**Crystals that contain palladium compared by mean nearest-neighbour distance and formation energy**

The table lists the mean nearest-neighbour distance and formation energy of 7 crystals that contain palladium, calculated with r2SCAN+rVV10 in VASP. The formula alone fixes the mean atomic mass, so it is not a result of the calculations.

<table>
<tr><th>crystal</th><th>structure</th><th>mean nearest-neighbour distance (Å)</th><th>formation energy (eV/atom)</th><th>mean atomic mass (u)</th></tr>
<tr><td>PdS2</td><td>Pbca</td><td>2.16</td><td>−0.4195</td><td>56.8</td></tr>
<tr><td>ZrPd2Si2</td><td>I4/mmm</td><td>2.48</td><td>−0.8307</td><td>72.0</td></tr>
<tr><td>TiPd3</td><td>Cu3Au type</td><td>2.75</td><td>−0.6691</td><td>91.8</td></tr>
<tr><td>CuPd2Sn</td><td>Heusler</td><td>2.71</td><td>−0.4080</td><td>98.8</td></tr>
<tr><td>YPdSn</td><td>half-Heusler</td><td>2.86</td><td>−0.9442</td><td>104.7</td></tr>
<tr><td>PdSn4</td><td>Ccce</td><td>2.80</td><td>−0.1925</td><td>116.3</td></tr>
<tr><td>LaPdSn</td><td>half-Heusler</td><td>2.96</td><td>−0.8668</td><td>121.3</td></tr>
</table>

Crystals with a higher mean atomic mass mostly have a larger mean nearest-neighbour distance. An exception: CuPd2Sn has a higher mean atomic mass than TiPd3 (98.8 u against 91.8 u), and still its mean nearest-neighbour distance of 2.71 Å is smaller than that of TiPd3, 2.75 Å. The mean nearest-neighbour distance ranges from 2.16 Å for PdS2 to 2.96 Å for LaPdSn.